## Volume per atom, formation energy and maximum atomic spin moment of crystals of space group R32

We ran PBE+U calculations in VASP 6.6.1 for 10 crystals of space group R32. The table gives the resulting volume per atom, formation energy and maximum atomic spin moment for each of them.

```
crystal      volume per atom (Å³)  formation energy (eV/atom)  max. spin moment of an atom (μB)
GdGa9Co3                     16.3                      -0.362                               6.9
EuAl9Ni3                     16.6                      -0.439                               6.7
SrFe2Sb2O7                   18.0                      -2.006                               4.2
SrMn2Sb2O7                   18.2                      -2.006                               4.0
Sr6FeCo3O12                  12.9                      -2.366                               4.2
CaMn2B2O7                    14.9                      -2.517                               4.1
Ba6Cr5O15                    15.1                      -2.659                               2.9
SrV2B2O7                     16.0                      -2.795                               1.9
GdCr3B4O12                   10.2                      -2.834                               6.8
Ca6V3FeO12                   12.2                      -2.852                               3.7
```

On the whole, a higher formation energy tends to come with a larger volume per atom. Sr6FeCo3O12 and SrV2B2O7 go against this tendency. With a formation energy of -2.366 eV/atom, Sr6FeCo3O12 is above SrV2B2O7 (-2.795 eV/atom), while the volume per atom of Sr6FeCo3O12, 12.9 Å³, is smaller than that of SrV2B2O7, 16.0 Å³.

Likewise, GdGa9Co3 does not follow the tendency when set beside SrMn2Sb2O7. Its formation energy (-0.362 eV/atom) is higher than that of SrMn2Sb2O7 (-2.006 eV/atom), while its volume per atom (16.3 Å³) is smaller than that of SrMn2Sb2O7 (18.2 Å³). SrV2B2O7 has a formation energy of -2.795 eV/atom and GdCr3B4O12 one of -2.834 eV/atom, nearly the same. The volume per atom, however, comes out as 16.0 Å³ for SrV2B2O7 and 10.2 Å³ for GdCr3B4O12. The highest formation energy in the table belongs to GdGa9Co3, with -0.362 eV/atom, and the lowest to Ca6V3FeO12, with -2.852 eV/atom.